**Computed maximum gap near the Fermi level and defect formation energy of point defects in crystals that contain indium**

Below are the maximum gap near the Fermi level and defect formation energy of 10 point defects in crystals that contain indium, all calculated with PBEsol in SIESTA 5.4.2.

```json
[
  {"crystal": "ScInN2", "crystal structure": "P4/mmm", "defect": "N-on-In antisite, cell of 32 atoms", "max. gap near the Fermi level (eV)": 0.4, "defect formation energy (eV)": 4.086},
  {"crystal": "Al2InP3", "crystal structure": "P3m1", "defect": "P vacancy (next to 1 Al and 3 In), −2.4% biaxial strain in the (0001) plane, cell of 23 atoms", "max. gap near the Fermi level (eV)": 0.4, "defect formation energy (eV)": 1.644},
  {"crystal": "YSc2InN4", "crystal structure": "I-4m2", "defect": "Y-on-In antisite, cell of 32 atoms", "max. gap near the Fermi level (eV)": 0.5, "defect formation energy (eV)": -4.229},
  {"crystal": "Sc5InN6", "crystal structure": "P2/m", "defect": "N vacancy (site 4 of 4), cell of 23 atoms", "max. gap near the Fermi level (eV)": 0.5, "defect formation energy (eV)": 4.558},
  {"crystal": "AlIn3N4", "crystal structure": "P-43m", "defect": "Al-on-In antisite, cell of 32 atoms", "max. gap near the Fermi level (eV)": 0.7, "defect formation energy (eV)": -2.784},
  {"crystal": "Sc5In2N7", "crystal structure": "C2/m", "defect": "In-on-N antisite (site 2 of 4), cell of 28 atoms", "max. gap near the Fermi level (eV)": 0.9, "defect formation energy (eV)": 10.457},
  {"crystal": "InAlN2", "crystal structure": "Cm", "defect": "H interstitial, +1% biaxial strain in the (10-10) plane, cell of 33 atoms", "max. gap near the Fermi level (eV)": 1.0, "defect formation energy (eV)": 1.332},
  {"crystal": "Sc2AlInN4", "crystal structure": "P3m1", "defect": "N vacancy (next to 1 Al and 3 Sc), cell of 31 atoms", "max. gap near the Fermi level (eV)": 1.1, "defect formation energy (eV)": 4.608},
  {"crystal": "AlGaIn2O6", "crystal structure": "P-6m2", "defect": "Al-on-In antisite, cell of 40 atoms", "max. gap near the Fermi level (eV)": 1.6, "defect formation energy (eV)": -3.128},
  {"crystal": "GaInO3", "crystal structure": "R3c", "defect": "In-on-Ga antisite, cell of 40 atoms", "max. gap near the Fermi level (eV)": 1.7, "defect formation energy (eV)": 1.235}
]
```

Of all the crystals here, the In-on-N antisite in Sc5In2N7 has the highest defect formation energy (10.457 eV) and the Y-on-In antisite in YSc2InN4 the lowest (−4.229 eV). I can't see any clear relation between the defect formation energy and the maximum gap near the Fermi level in this table. The defects are neutral, and their energies are for atoms exchanged with the pure elements.